Using UPET, the change in volume per atom and distance to the site's neighbours of 14 point defects in crystals that contain nitrogen were calculated with PET-OMat-S. The results are tabulated below.

<table>
<tr><th>crystal</th><th>crystal structure</th><th>defect</th><th>change in volume (%)</th><th>mean distance to neighbours (Å)</th></tr>
<tr><td>Mg3ZnN</td><td>Pm-3m</td><td>Co-doped, cell of 35 atoms</td><td>−0.78</td><td>2.9617</td></tr>
<tr><td>Sc2AlIn3N6</td><td>Pm</td><td>Pb-doped, cell of 24 atoms</td><td>2.87</td><td>2.4850</td></tr>
<tr><td>AlGa5N6</td><td>P3m1</td><td>16.7% Si</td><td>10.35</td><td>2.4447</td></tr>
<tr><td>Ti4AlN3</td><td>P6_3/mmc</td><td>5.56% O</td><td>0.16</td><td>2.2208</td></tr>
<tr><td>WMoN2</td><td>P-3m1</td><td>Nb-doped, cell of 36 atoms</td><td>0.45</td><td>2.2148</td></tr>
<tr><td>Ga2CdGeN4</td><td>I-4</td><td>In-doped, +1.5% biaxial strain in the (001) plane, cell of 32 atoms</td><td>0.13</td><td>2.1658</td></tr>
<tr><td>NbCrMo2N4</td><td>P-6m2</td><td>Mn-doped, cell of 32 atoms</td><td>0.84</td><td>2.1264</td></tr>
<tr><td>MgGePb2N4</td><td>I-4</td><td>Li-doped, cell of 32 atoms</td><td>−0.76</td><td>2.1189</td></tr>
<tr><td>ScAlInN3</td><td>Cc</td><td>Sn-doped, cell of 36 atoms</td><td>2.24</td><td>2.0711</td></tr>
<tr><td>AlGa2In3N6</td><td>Cm</td><td>8.33% C</td><td>0.94</td><td>2.0703</td></tr>
<tr><td>Al3Ga3PN5</td><td>P3m1</td><td>O-doped, cell of 36 atoms</td><td>0.95</td><td>2.0541</td></tr>
<tr><td>AlGaPN</td><td>Pmn2_1</td><td>25% Mn</td><td>−2.85</td><td>1.9678</td></tr>
<tr><td>AlGa2N3</td><td>P3m1</td><td>4.17% C</td><td>0.67</td><td>1.9351</td></tr>
<tr><td>Ga5InN6</td><td>P3m1</td><td>Si-doped, cell of 36 atoms</td><td>−0.66</td><td>1.8094</td></tr>
</table>

Across the table, the change in volume per atom shows no clear dependence on the distance to the site's neighbours.